We calculate the effective electron mass and band gap of 6 crystals that contain oxygen with PBE, using VASP 6.6.1, and collect the values in the table below. For the structures, we rely on a prior relaxation with PBEsol. The mean atomic mass is given by the formula and is not a calculated result.

| crystal | structure | mean atomic mass (u) | electron mass (mₑ) | band gap (eV) |
|---|---|---|---|---|
| ZrO2 | P4_2/nmc | 41 | 0.79 | 4.1 |
| SrZrAl2O6 | R32 | 33 | 1.86 | 3.6 |
| SiCO4 | P2 | 17 | 0.58 | 6.5 |
| CdSnO3 | C2/m | 56 | 0.20 | 0.8 |
| SrCaMg2O8 | P-1 | 25 | 1.69 | 3.1 |
| Cs4AgAu3O4 | Fmm2 | 108 | 0.32 | 1.3 |

The band gap is largest for SiCO4, at 6.5 eV, and smallest for CdSnO3, at 0.8 eV. In most cases, a crystal with a larger band gap has a lower mean atomic mass. Compared with SrCaMg2O8, ZrO2 has a larger band gap, 4.1 eV against 3.1 eV, but a mean atomic mass that is higher, 41 u against 25 u.